A table of density of states near the Fermi level and change in volume per atom for point defects in crystals that contain rhodium

The table lists the calculated density of states near the Fermi level and change in volume per atom of 7 point defects in crystals that contain rhodium, obtained at the HSE06 level with the unnamed code.

```
crystal  crystal structure                      defect  DOS within 0.4 eV of the Fermi level (states/eV per atom)  change in volume (%)
Rh2WO6            P4_2/mnm  Cr-doped, cell of 36 atoms                                                      0.034                  −1.6
Rh                     fcc                     6.25% V                                                      0.893                  −0.5
Rh3W              P6_3/mmc  Ta-doped, cell of 24 atoms                                                      0.520                   0.5
Ti2Rh               I4/mmm                    5.56% Nb                                                      0.344                   0.5
InRh             CsCl type  Pb-doped, cell of 32 atoms                                                      0.453                   0.7
VRh                 P4/mmm   W-doped, cell of 32 atoms                                                      0.763                   0.7
Rh3Se8                 R-3  Ga-doped, cell of 33 atoms                                                      0.277                   1.4
```

Across these crystals, the change in volume per atom and the density of states near the Fermi level appeared to vary independently. At one end of the range was Ga-doped Rh3Se8, with a change in volume per atom of 1.4 %. At the other was Cr-doped Rh2WO6, with −1.6 %.